Table of band gap and minimum optical phonon frequency for crystals of space group P-6m2

We calculated the band gap and minimum optical phonon frequency of 9 crystals of space group P-6m2 with LDA, using GPAW. The results are listed below.

```
crystal   band gap (eV)  min. optical phonon at Γ (cm⁻¹)
CaScGeH             0.0                            90.05
CaLiAs              0.2                           107.21
TaMoC2              0.0                           161.54
CsBa2PI2            1.0                            38.79
Al3Rh               0.0                           103.85
GaBS2               1.1                            30.12
SiSnC2              0.5                          -163.51
AlBPN               0.7                            48.52
Al2CuIr             0.0                            85.57
```

There is a tendency for the band gap to be smaller when the minimum optical phonon frequency is higher. The tendency does not hold for CaLiAs and Al2CuIr. Although CaLiAs has a higher minimum optical phonon frequency (107.21 cm⁻¹ against 85.57 cm⁻¹), its band gap of 0.2 eV is larger than the 0.0 eV of Al2CuIr. Read a negative phonon frequency in this table as an imaginary one. An imaginary frequency means that this form of the structure is not stable. Calculations of this kind do not show whether all of these crystals can be made. Some of them exist only on paper.